The values below are calculated, not measured. They give the effective electron mass, volume per atom, formation energy and density of 9 crystals of space group Pm, from PBE runs in GPAW.

\begin{tabular}{lrrrr}
\hline
crystal & electron mass (mₑ) & volume per atom (Å³) & formation energy (eV/atom) & density (g/cm³) \\
\hline
BaSrZrTiO6 & 0.693 & 13.7 & -3.1689 & 5.57 \\
Sc3InO6 & 0.527 & 12.8 & -2.9108 & 4.49 \\
CsSrI2Cl & 0.351 & 48.4 & -1.9741 & 3.50 \\
Al3InO6 & 0.327 & 11.2 & -2.3618 & 4.34 \\
Cs2K2Ag2BiSb & 0.206 & 40.9 & -0.3610 & 4.52 \\
Ge5SnN8 & 0.196 & 13.5 & 0.0973 & 5.22 \\
Al2In2CdHgO8 & 0.183 & 12.8 & -1.7200 & 6.72 \\
MgZn2CdSe4 & 0.108 & 25.8 & -0.8065 & 4.69 \\
Li2SbH2Cl & 0.087 & 19.1 & -0.5510 & 2.51 \\
\hline
\end{tabular}

In most cases, a crystal with a larger effective electron mass has a lower formation energy. This is a tendency, not a law. Among the departures from this tendency is Cs2K2Ag2BiSb. Its effective electron mass of 0.206 mₑ exceeds the 0.183 mₑ of Al2In2CdHgO8, whereas its formation energy (-0.3610 eV/atom) is higher than the -1.7200 eV/atom found for Al2In2CdHgO8. A further case does not fit either. For Ge5SnN8 the effective electron mass is 0.196 mₑ, and for MgZn2CdSe4 it is 0.108 mₑ. The effective electron mass of Ge5SnN8 is therefore larger. Its formation energy, however, is higher: 0.0973 eV/atom for Ge5SnN8 and -0.8065 eV/atom for MgZn2CdSe4. The effective electron mass ranges from 0.087 mₑ for Li2SbH2Cl to 0.693 mₑ for BaSrZrTiO6.